### Outward shift of the neighbours and maximum shift of a host atom of silicon vacancies: calculated values

I ran PET-OMat-S calculations in UPET 0.3.1 for 8 silicon vacancies, and the table gives their outward shift of the neighbours and maximum shift of a host atom.

| crystal | crystal structure | defect | mean outward shift of neighbours (Å) | max. shift of a host atom (Å) |
|---|---|---|---|---|
| Si2Ge3Sn | P3m1 | Si vacancy (next to 1 Ge and 3 Si), cell of 23 atoms | -0.53 | 1.93 |
| Si5Ge | P3m1 | Si vacancy (site 3 of 10), cell of 47 atoms | 0.41 | 0.68 |
| SiGe | Cm | Si vacancy (site 4 of 6), cell of 23 atoms | -0.11 | 0.38 |
| Si2GeN4 | Pm | Si vacancy (site 2 of 4), cell of 27 atoms | 0.10 | 0.24 |
| Si7Ge | I-42m | Si vacancy (site 2 of 3), cell of 31 atoms | -0.21 | 0.22 |
| Si4SnC5 | R3m | Si vacancy (site 2 of 4), cell of 39 atoms | 0.20 | 0.22 |
| W2Si3Ge | Cmmm | Si vacancy (next to 2 Ge, 3 Si and 5 W), cell of 23 atoms | -0.02 | 0.15 |
| WMoSiC | P3m1 | Si vacancy, cell of 35 atoms | -0.01 | 0.09 |

In this set, the Si vacancy in Si2Ge3Sn has the largest maximum shift of a host atom and the Si vacancy in WMoSiC the smallest maximum shift of a host atom, with values of 1.93 Å and 0.09 Å. There is no clear trend linking the maximum shift of a host atom to the outward shift of the neighbours in these results.